## Crystals of space group Pmm2 and their calculated density of states near the Fermi level, Fermi velocity and volume per atom

Calculations with Quantum ESPRESSO at the PBEsol level supply the density of states near the Fermi level, Fermi velocity and volume per atom of the 9 crystals of space group Pmm2 assembled in the table.

| crystal | DOS within 0.2 eV of the Fermi level (states/eV per atom) | mean Fermi velocity (×10⁵ m/s) | volume per atom (Å³) |
|---|---|---|---|
| GaTlSeO | 0.192 | 9.05 | 22.1 |
| TaNbSi2 | 0.383 | 6.82 | 15.6 |
| HfAlCoCu | 0.677 | 3.75 | 14.1 |
| HfSiC2 | 0.368 | 5.96 | 12.2 |
| InAu3 | 0.280 | 11.55 | 18.1 |
| NiIrRu2 | 1.192 | 3.11 | 12.9 |
| PtIrSi2 | 0.376 | 5.03 | 13.9 |
| RuWCN | 0.737 | 3.15 | 9.9 |
| AgAu3 | 0.315 | 11.06 | 16.9 |

In most of these crystals a larger volume per atom is matched by a higher Fermi velocity, although this holds as a tendency rather than a rule. A counterexample is provided by HfAlCoCu, whose volume per atom is larger than that of HfSiC2 (14.1 Å³ against 12.2 Å³) while its Fermi velocity is lower (3.75 ×10⁵ m/s against 5.96 ×10⁵ m/s). The volume per atom spans the range from 9.9 Å³ for RuWCN to 22.1 Å³ for GaTlSeO. Calculations of this kind do not show whether all of these crystals can be made, and some of them exist only on paper.